This table collects calculated values of outward shift of the neighbours and gap between filled and empty levels for 14 point defects in crystals that contain titanium. The calculations used PBEsol as implemented in VASP 6.6.1.

```
crystal    crystal structure                                                              defect  mean outward shift of neighbours (Å)  gap between filled and empty levels (eV)
Ba2HfTiO6              Fm-3m                                 Hf-on-Ti antisite, cell of 40 atoms                                 0.055                                     2.472
Ti3SnSe8                   –  Sn-on-Se antisite (next to 1 Sn and 2 Ti), sheet, cell of 36 atoms                                 0.066                                     0.000
Zr2HfTiO8              P-42m                                        Zr vacancy, cell of 23 atoms                                 0.203                                     0.000
ZrHf2TiO8              P-42m                                 Ti-on-Hf antisite, cell of 24 atoms                                −0.008                                     2.748
ZrHfTi2O8                 Pm                           O vacancy (site 8 of 8), cell of 23 atoms                                 0.030                                     0.123
TiCoSb          half-Heusler                                 Ti-on-Sb antisite, cell of 24 atoms                                −0.104                                     0.000
TiPN3                   Amm2                           N vacancy (next to 2 P), cell of 29 atoms                                −0.033                                     0.000
TiGe2SnO8               Cmmm                                 Sn-on-Ge antisite, cell of 24 atoms                                 0.114                                     1.846
ZrTi3O8                   Pm                           O vacancy (site 3 of 8), cell of 23 atoms                                −0.096                                     0.033
Mg2TiGeO6                 R3                                 Ti-on-Ge antisite, cell of 40 atoms                                 0.039                                     3.369
ZrTiS4                P2_1/m                                        Zr vacancy, cell of 23 atoms                                −0.241                                     0.630
Mg4HfTiO8             P222_1                           O vacancy (site 1 of 4), cell of 27 atoms                                −0.008                                     0.829
TiSiC2                  P3m1                   Ti-on-Si antisite (site 4 of 4), cell of 48 atoms                                 0.101                                     0.844
TiMnO3                   R3c                                        Mn vacancy, cell of 39 atoms                                 0.142                                     0.143
```

The outward shift of the neighbours does not follow the gap between filled and empty levels in any evident way. The outward shift of the neighbours ranges from −0.241 Å for the Zr vacancy in ZrTiS4 to 0.203 Å for the Zr vacancy in Zr2HfTiO8.